Calculated bulk modulus, elastic constant C44, volume per atom and density of elemental crystals

The table lists the bulk modulus, elastic constant C44, volume per atom and density of 7 elemental crystals. All values were calculated with r2SCAN+D4 in VASP 6.6.1.

```
crystal,structure,bulk modulus (GPa),C44 (GPa),volume per atom (Å³),density (g/cm³)
Si,Pm-3m,107.20,18,15.92,2.93
Al,fcc,96.30,54,15.68,2.86
As,Pm-3m,87.51,32,19.53,6.37
Bi,Pm-3m,53.26,7,34.04,10.19
Mg,fcc,39.44,30,22.52,1.79
Ca,fcc,19.41,18,42.81,1.55
Ba,bcc,8.65,9,64.68,3.53
```

Al has the highest elastic constant C44 of the table, 54 GPa. Bi has the lowest, 7 GPa. In most pairs of crystals, the one with the higher elastic constant C44 has the smaller volume per atom. Mg does not fit this pattern when set beside Si. Its elastic constant C44 is higher, 30 GPa against 18 GPa. Its volume per atom is larger, 22.52 Å³ against 15.92 Å³.